# Point defects in crystals that contain carbon: outward shift of the neighbours, maximum shift of a host atom, defect formation energy and density of states near the Fermi level

For 9 point defects in crystals that contain carbon, the table gives the outward shift of the neighbours, maximum shift of a host atom, defect formation energy and density of states near the Fermi level as calculated with PBEsol in the unnamed code.

| crystal | crystal structure | defect | mean outward shift of neighbours (Å) | max. shift of a host atom (Å) | defect formation energy (eV) | DOS within 0.4 eV of the Fermi level (states/eV per atom) |
|---|---|---|---|---|---|---|
| Nb5C2N3 | P-6m2 | Nb vacancy (next to 6 C), cell of 39 atoms | 0.12 | 0.138 | 4.897 | 0.36 |
| ZnAl3C3 | R3m | Zn vacancy, cell of 27 atoms | 0.12 | 0.475 | 3.046 | 0.47 |
| Hf3CN2 | Immm | Hf vacancy (site 1 of 2), cell of 29 atoms | 0.10 | 0.116 | 4.217 | 0.21 |
| ZrTa2C3 | P-3m1 | C vacancy (next to 3 Ta and 3 Zr), cell of 23 atoms | 0.06 | 0.076 | 1.065 | 0.31 |
| ZrTaC2 | R-3m | Zr vacancy, cell of 27 atoms | 0.05 | 0.078 | 6.585 | 0.23 |
| TiTaNb2C4 | P2/m | Nb vacancy (site 1 of 2), cell of 31 atoms | 0.03 | 0.075 | 5.700 | 0.28 |
| WMo4C5 | Amm2 | C vacancy (site 1 of 3), cell of 29 atoms | 0.02 | 0.039 | 2.451 | 0.29 |
| Si7C | Cm | C-on-Si antisite (site 7 of 7), −0.75% biaxial strain in the (001) plane, cell of 32 atoms | −0.32 | 0.356 | 1.554 | 0.10 |
| Si4Ge3C | P-43m | C-on-Si antisite, cell of 64 atoms | −0.36 | 0.362 | 2.482 | 0.13 |

In this table, outward shift of the neighbours and maximum shift of a host atom show no clear relation. The defects are neutral, and their energies are for atoms exchanged with the pure elements.